## Computed electron affinity, minimum direct gap and ionisation energy of films with (110) faces

The table below gives the electron affinity, minimum direct gap and ionisation energy of 12 films with (110) faces, all calculated with PBE+D3 in Quantum ESPRESSO. The crystal structures had been relaxed with PBE before these calculations.

```
crystal             crystal structure                    film  electron affinity (eV)  minimum direct gap (eV)  ionisation energy (eV)
Cd2As2O7(110)                    C2/m                  16.7 Å                    5.46                    1.990                     7.2
BAs(110)                  zinc blende                  15.3 Å                    4.76                    1.448                     5.1
In2SbP(110)                         –   9 Å, P at the surface                    4.41                    0.465                     4.9
SiS2(110)                       I-42d                  13.4 Å                    4.30                    2.506                     6.8
In2SbAs(110)                        –  9 Å, As at the surface                    4.16                    0.576                     4.7
InP(110)                  zinc blende                  10.5 Å                    4.14                    1.039                     5.2
InSb(110)                           –  9 Å, Sb at the surface                    3.86                    0.718                     4.6
AlCuS2(110)                     I-42d                   7.5 Å                    3.73                    1.881                     5.5
SrCa2BiP(110)                       –  9 Å, Bi at the surface                    3.40                    0.626                     3.6
SiC(110)                  zinc blende        15.5 Å, H-capped                    3.36                    1.708                     5.1
Sr3Ca6BiSb2P3(110)                  –  9 Å, Sb at the surface                    3.23                    0.780                     3.6
NaCl(110)                   rock salt                   4.0 Å                    2.06                    4.496                     6.6
```

Of the crystals in the table, NaCl(110) has the largest minimum direct gap, 4.496 eV, and In2SbP(110) the smallest minimum direct gap, 0.465 eV. In most cases, the crystal with the higher ionisation energy also has the larger minimum direct gap. Compare In2SbP(110) with Sr3Ca6BiSb2P3(110): ionisation energy 4.9 eV against 3.6 eV, minimum direct gap 0.465 eV against 0.780 eV. The ionisation energy of In2SbP(110) is higher, and still its minimum direct gap is smaller. Likewise, the ionisation energy of Cd2As2O7(110) is higher than that of NaCl(110) (7.2 eV and 6.6 eV), yet its minimum direct gap is smaller, with 1.990 eV for Cd2As2O7(110) and 4.496 eV for NaCl(110).